## Computed mean nearest-neighbour distance and density for crystals that contain copper

Below are 10 crystals that contain copper. The mean nearest-neighbour distance and density in the table come from PBE calculations run in the unnamed code. Unlike the other columns, the mean atomic mass comes from the formula, not from the calculations.

| crystal | mean atomic mass (u) | mean nearest-neighbour distance (Å) | density (g/cm³) |
|---|---|---|---|
| FeCuSeO (P3m1) | 53.6 | 2.095 | 5.67 |
| CuPdSiGe3 (R3m) | 69.3 | 2.510 | 6.57 |
| Ni2CuSn (Amm2) | 74.9 | 2.577 | 9.25 |
| LiHf4CuS8 (F-43m) | 74.4 | 2.398 | 6.07 |
| LaCu2Si2 (I4/mmm) | 64.4 | 2.587 | 6.21 |
| AlGaCo2Cu2As2 (Pm) | 61.4 | 2.356 | 7.22 |
| MgBe4Cu (F-43m) | 20.6 | 2.322 | 3.37 |
| Cu3Sb (Pmmn) | 78.1 | 2.631 | 8.55 |
| Cu4SO (P-43m) | 50.4 | 1.910 | 5.11 |
| AlCu (P3m1) | 45.3 | 2.580 | 5.43 |

There is a tendency for the density to be higher where the mean atomic mass is higher. An exception to this is LiHf4CuS8 compared with AlGaCo2Cu2As2. Its mean atomic mass is higher (74.4 u against 61.4 u), and still its density (6.07 g/cm³) is lower than that of AlGaCo2Cu2As2 (7.22 g/cm³). The heavier atoms of LiHf4CuS8 would raise its density, but its volume per atom is 20.339 Å³ against 14.120 Å³ for AlGaCo2Cu2As2. Density is the ratio of the two quantities, and the volume difference outweighs the mass difference. A close match in mean atomic mass does not mean a close density. Ni2CuSn and LiHf4CuS8 have 74.9 u and 74.4 u, but 9.25 g/cm³ and 6.07 g/cm³.